Using GPAW with HSE06@PBE, we calculated the minimum direct gaps of 8 crystals with the spinel structure. Here are the numbers. All calculations start from structures relaxed with PBEsol. The mean atomic mass in the table comes straight from the formula, not from the calculations.

| crystal | minimum direct gap (eV) | mean atomic mass (u) |
|---|---|---|
| MgIn2S4 | 2.70 | 54.6 |
| ZnIn2O4 | 2.87 | 51.3 |
| Mg2SiO4 | 6.96 | 20.1 |
| Na2WO4 | 6.66 | 42.0 |
| Li2MoO4 | 5.82 | 24.8 |
| MgIr2O4 | 2.75 | 67.5 |
| Ga2CdO4 | 3.31 | 45.1 |
| In2CdS4 | 2.35 | 67.2 |

- The minimum direct gap and the mean atomic mass mostly move in opposite directions here. A crystal with a larger minimum direct gap usually has a lower mean atomic mass.
- The trend does not hold for Na2WO4 and Li2MoO4. The minimum direct gap is 6.66 eV for Na2WO4 and 5.82 eV for Li2MoO4, while the mean atomic mass is 42.0 u for Na2WO4, which is higher than the 24.8 u of Li2MoO4.
- Among the 3 crystals that contain indium, the mean minimum direct gap comes to 2.64 eV. The other crystals reach a mean of 5.10 eV.